### Calculated maximum gap near the Fermi level and distance to the site's neighbours of lithium-doped crystals

For 7 lithium-doped crystals we ran PBE calculations in the unnamed plane-wave code. The table shows the resulting maximum gap near the Fermi level and distance to the site's neighbours.

| crystal | crystal structure | defect | max. gap near the Fermi level (eV) | mean distance to neighbours (Å) |
|---|---|---|---|---|
| MgTiO3 | R-3 | Li-doped, cell of 40 atoms | 3.5 | 2.19 |
| NaCuO2 | C2/m | Li-doped, cell of 48 atoms | 0.5 | 2.31 |
| NaZnP | P4/nmm | Li-doped, +3% biaxial strain in the (001) plane, cell of 24 atoms | 0.8 | 2.56 |
| MgZnCdO3 | P3m1 | Li-doped, cell of 24 atoms | 1.2 | 2.21 |
| Zn2Al3InO8 | Cm | Li-doped, cell of 28 atoms | 2.5 | 1.97 |
| CdS | I-4m2 | Li-doped, +2% biaxial strain in the (001) plane, cell of 32 atoms | 1.1 | 2.48 |
| Na2O | antifluorite | Li-doped, cell of 48 atoms | 1.9 | 2.29 |

If you compare pairs of crystals, the one with the larger distance to the site's neighbours mostly has the smaller maximum gap near the Fermi level. An example that breaks the pattern: Li-doped MgTiO3 (distance to the site's neighbours 2.19 Å, maximum gap near the Fermi level 3.5 eV) and Li-doped Zn2Al3InO8 (distance to the site's neighbours 1.97 Å, maximum gap near the Fermi level 2.5 eV). Although the distance to the site's neighbours of Li-doped MgTiO3 is larger, its maximum gap near the Fermi level is larger.